For 15 crystals of space group C222, the minimum optical phonon frequency, volume per atom and maximum zone-centre phonon frequency without LO shift were computed at the PET-OMat-S level with UPET. The values are given in the table.

| crystal | min. optical phonon at Γ (cm⁻¹) | volume per atom (Å³) | max. phonon at Γ, no LO shift (cm⁻¹) |
|---|---|---|---|
| ZnCd3PbTe4Se | 18.3 | 35.838 | 161 |
| AuSn2Sb2 | 27.0 | 26.753 | 114 |
| Al2SbAs | 70.9 | 26.678 | 354 |
| NiAgSn8 | 34.0 | 25.106 | 167 |
| NiCuSn8 | 44.3 | 24.145 | 174 |
| CoNiSn8 | 41.8 | 23.116 | 180 |
| Ga6AsP5 | 85.8 | 21.324 | 362 |
| Al6AsP5 | 111.1 | 21.297 | 438 |
| HfV2O6 | 67.9 | 20.685 | 955 |
| ZrGe2O6 | -91.9 | 19.767 | 960 |
| Zr2NbGe6 | 83.6 | 17.713 | 245 |
| TiAl8Cu3 | -73.6 | 16.031 | 387 |
| TaV2Ge6 | 101.6 | 15.424 | 268 |
| ZrTaW2Si8 | 107.3 | 14.574 | 445 |
| W2MoSi6 | 142.2 | 13.582 | 414 |

Crystals with a larger volume per atom mostly showed a lower maximum zone-centre phonon frequency without LO shift. One deviation concerned Al6AsP5 and TaV2Ge6. Although Al6AsP5 had the larger volume per atom, with 21.297 Å³ against 15.424 Å³, its maximum zone-centre phonon frequency without LO shift (438 cm⁻¹) was higher than that of TaV2Ge6 (268 cm⁻¹). Of the crystals listed, ZnCd3PbTe4Se had the largest volume per atom (35.838 Å³) and W2MoSi6 the smallest (13.582 Å³).

The table reported imaginary phonon frequencies as negative numbers. Any such entry meant that the structure was not stable in the given form.